I've put the distance to the site's neighbours and maximum gap near the Fermi level of 10 point defects in crystals that contain hafnium into the table below. The figures come from PBE calculations run in GPAW.

| crystal | crystal structure | defect | mean distance to neighbours (Å) | max. gap near the Fermi level (eV) |
|---|---|---|---|---|
| Hf2SiGeO8 | I-4 | Zr-doped, cell of 24 atoms | 2.22 | 4.20 |
| ZrHfO4 | P-4m2 | Ti-doped, cell of 24 atoms | 1.89 | 3.44 |
| HfO2 | P4_2/nmc | 12.5% F, −3% biaxial strain in the (001) plane | 2.29 | 3.35 |
| HfSnO4 | Cmmm | W-doped, +1.6% biaxial strain in the (100) plane, cell of 24 atoms | 2.00 | 1.69 |
| HfSnS4 | I-4 | Mo-doped, cell of 30 atoms | 2.29 | 1.28 |
| HfTi3O8 | Cmmm | V-doped, cell of 24 atoms | 1.96 | 1.24 |
| HfIN | – | S-doped, sheet, cell of 24 atoms | 3.28 | 1.18 |
| Hf3Se2S4 | – | Br-doped, sheet, cell of 27 atoms | 2.84 | 1.02 |
| ZrHfS4 | – | 25% Ta, sheet | 2.48 | 0.91 |
| HfSeS | – | Cl-doped, sheet, cell of 36 atoms | 2.72 | 0.86 |

The distance to the site's neighbours ranges from 1.89 Å for Ti-doped ZrHfO4 up to 3.28 Å for S-doped HfIN. In most cases a larger distance to the site's neighbours goes with a smaller maximum gap near the Fermi level, although there are exceptions.

Take HfO2 with 12.5% F and V-doped HfTi3O8, which do not fit: the distance to the site's neighbours of HfO2 with 12.5% F is larger (2.29 Å, against 1.96 Å for V-doped HfTi3O8), whilst its maximum gap near the Fermi level is larger (3.35 eV, against 1.24 eV). Split the table into the 5 crystals that contain oxygen and the rest, and the mean distance to the site's neighbours is 2.07 Å in the first group and 2.72 Å in the second.